Each row is one of 11 films that contain arsenic, and the columns give its surface energy, ionisation energy and band gap as calculated with r2SCAN using the unnamed code.

| crystal | crystal structure | film | surface energy (J/m²) | ionisation energy (eV) | band gap (eV) |
|---|---|---|---|---|---|
| CoAs2O6(10-11) | P-31m | 6.1 Å | 1.042 | 6.772 | 1.530 |
| Al3As2P(11-20) | P3m1 | 8.0 Å | 0.888 | 5.762 | 1.591 |
| Al2GaAs2P(11-20) | P3m1 | 5.9 Å | 0.909 | 5.617 | 0.699 |
| Ga3As2P(100) | I-4m2 | 10.0 Å | 0.784 | 5.253 | 1.081 |
| In3AsP2(010) | Imm2 | 6.3 Å | 0.750 | 5.229 | 0.755 |
| Al4Sb3As(11-20) | R3m | 10.7 Å | 0.635 | 5.176 | 0.868 |
| Ga5AsP3N(100) | Imm2 | 7.5 Å | 0.794 | 5.158 | 0.771 |
| PdAsSe(110) | P2_13 | 4.3 Å | 0.715 | 5.071 | 0.184 |
| BiAsSe(110) | Pnma | 8.7 Å | 0.258 | 4.877 | 1.115 |
| SrMg2As2(10-11) | P-3m1 | 6.8 Å | 0.558 | 4.008 | 2.009 |
| Sr2Au2AsP(11-20) | P-6m2 | 11.0 Å | 0.840 | 3.808 | 0.202 |

There is a clear tendency in the table. Crystals whose surface energy is higher usually have an ionisation energy that is higher. One pair that goes against it is Sr2Au2AsP(11-20) (surface energy 0.840 J/m², ionisation energy 3.808 eV) and Al4Sb3As(11-20) (surface energy 0.635 J/m², ionisation energy 5.176 eV). Sr2Au2AsP(11-20) has the higher surface energy, yet its ionisation energy is lower.